## Volume per atom and density computed for a set of crystals of space group C2

Computed values of the volume per atom and density are given for 12 crystals of space group C2. We used MACE-MPA-0+D3(BJ) within MACE. The mean atomic mass follows from the composition. It is not an output of the calculations.

| crystal | mean atomic mass (u) | volume per atom (Å³) | density (g/cm³) |
|---|---|---|---|
| SiO2 | 20.0 | 17.2 | 1.933 |
| NaCuH2O2 | 20.1 | 11.3 | 2.946 |
| SiPbCl6 | 56.0 | 29.1 | 3.196 |
| TiRhCl6 | 45.4 | 23.0 | 3.287 |
| SiGe3O8 | 31.2 | 14.7 | 3.526 |
| HfSi4GeO12 | 30.9 | 14.0 | 3.669 |
| LiInP2O6 | 28.0 | 12.4 | 3.751 |
| NaSbP2Se6 | 68.1 | 25.7 | 4.394 |
| SiGe3C2O4 | 33.4 | 12.4 | 4.475 |
| ZrHf2Ti2S10 | 57.6 | 20.6 | 4.639 |
| YScN2 | 40.5 | 12.9 | 5.203 |
| LaYNb2O8 | 45.1 | 13.3 | 5.645 |

- Crystals with a higher mean atomic mass tend to have a larger volume per atom. The trend is not strict.
- An exception appears for SiGe3C2O4 and SiO2. Their mean atomic masses are 33.4 u and 20.0 u, so the mean atomic mass of SiGe3C2O4 is higher. Their volumes per atom are 12.4 Å³ and 17.2 Å³, so the volume per atom of SiGe3C2O4 is smaller.
- The volume per atom reaches its maximum of 29.1 Å³ for SiPbCl6. Its minimum, 11.3 Å³, belongs to NaCuH2O2.
- TiRhCl6 and LaYNb2O8 nearly match in mean atomic mass (45.4 u against 45.1 u). In volume per atom they differ clearly (23.0 Å³ against 13.3 Å³).
- The 7 crystals that contain oxygen have a mean volume per atom of 13.6 Å³. The remaining crystals average 22.3 Å³.

These calculations do not show whether all of these crystals can be made. Some exist only on paper.